This update covers 14 crystals that contain niobium, with the Debye temperature, density and shear modulus of each calculated with PET-MAD-S 1.6 in UPET.

| crystal | elastic Debye temperature (K) | density (g/cm³) | shear modulus (GPa) |
|---|---|---|---|
| Ti2Nb2CN3 (I4/mmm) | 679 | 6.7 | 133.65 |
| HfNb2VN4 (P-6m2) | 657 | 9.4 | 178.75 |
| NbWSi2Ge2 (P4mm) | 540 | 9.0 | 147.19 |
| TaNb3WC5 (R3m) | 530 | 10.5 | 133.52 |
| TaNbC2 (Fd-3m) | 508 | 11.0 | 129.86 |
| NbAl10W (P312) | 490 | 4.9 | 66.49 |
| TaNb5P6 (Cm) | 485 | 7.2 | 98.38 |
| NbWSiC (Pmm2) | 448 | 9.7 | 99.60 |
| Nb2SeS (P-6m2) | 440 | 7.4 | 85.49 |
| Ta4NbC5 (P-6m2) | 415 | 12.6 | 100.06 |
| Nb2RuMo (P4/mmm) | 378 | 9.7 | 80.72 |
| Nb6InPb (Pm-3) | 290 | 9.6 | 51.69 |
| TaNbBi2 (Imm2) | 265 | 12.5 | 64.62 |
| TaNbPd2 (Pmma) | 254 | 12.3 | 45.23 |

Where the Debye temperature is higher, the shear modulus is usually higher too. NbAl10W and Ta4NbC5 go against this. The Debye temperature of NbAl10W is higher (490 K versus 415 K), but its shear modulus, 66.49 GPa, is lower than the 100.06 GPa of Ta4NbC5. Of the crystals in the table, HfNb2VN4 has the highest shear modulus, at 178.75 GPa, and TaNbPd2 the lowest, at 45.23 GPa.